Table of mean nearest-neighbour distance, density of states near the Fermi level and work function: films that contain silicon

Calculated with PBEsol in VASP 6.6.1, the mean nearest-neighbour distance, density of states near the Fermi level and work function of 14 films that contain silicon are collected in the table below.

| crystal | crystal structure | film | mean nearest-neighbour distance (Å) | DOS within 0.2 eV of the Fermi level (states/eV per atom) | work function (eV) |
|---|---|---|---|---|---|
| Ni3Pt2Si5(010) | – | 8 Å, Pt at the surface | 2.319 | 0.218 | 5.05 |
| AlCo2Si2(11-20) | P-3m1 | 3.9 Å | 2.304 | 0.657 | 4.90 |
| CoNi2Si6(10-10) | P-3m1 | 13.0 Å | 2.280 | 0.306 | 4.83 |
| HfCoIrSi2(110) | Cmme | 9.5 Å | 2.348 | 0.602 | 4.76 |
| WSiC2(11-20) | R3m | 9.3 Å | 1.895 | 0.410 | 4.72 |
| Ni2MoSi3(11-20) | R3m | 3.7 Å | 2.263 | 0.648 | 4.70 |
| CoPdSi2(100) | P2_1 | 9.2 Å | 2.354 | 0.437 | 4.68 |
| NiSi(001) | Pmmn | 14.0 Å | 2.328 | 0.406 | 4.60 |
| Pd2SiGe(100) | Pmn2_1 | 6.9 Å | 2.406 | 0.353 | 4.56 |
| TaSiAs(100) | P4/nmm | 10.4 Å | 2.567 | 0.443 | 4.54 |
| NiSi2SbP2(010) | – | 11 Å, Sb at the surface | 2.317 | 0.432 | 4.54 |
| NiPdSi2(010) | Pmmn | 4.9 Å | 2.354 | 0.460 | 4.50 |
| CaMgSi(11-20) | P-6m2 | 9.1 Å | 2.785 | 0.611 | 3.84 |
| Mg2PtSi(10-10) | P6_3/mmc | 3.7 Å | 2.391 | 0.490 | 3.37 |

- As the mean nearest-neighbour distance increases, the work function mostly decreases.
- Compare Ni3Pt2Si5(010) with WSiC2(11-20): the mean nearest-neighbour distance is 2.319 Å against 1.895 Å, while the work function is 5.05 eV against 4.72 eV, so Ni3Pt2Si5(010) has the larger work function despite the larger mean nearest-neighbour distance.
- Of all entries, CaMgSi(11-20) reaches the largest mean nearest-neighbour distance (2.785 Å) and WSiC2(11-20) the smallest (1.895 Å).
- Pd2SiGe(100) and Mg2PtSi(10-10) match closely in mean nearest-neighbour distance (2.406 Å, 2.391 Å) yet not in work function (4.56 eV, 3.37 eV).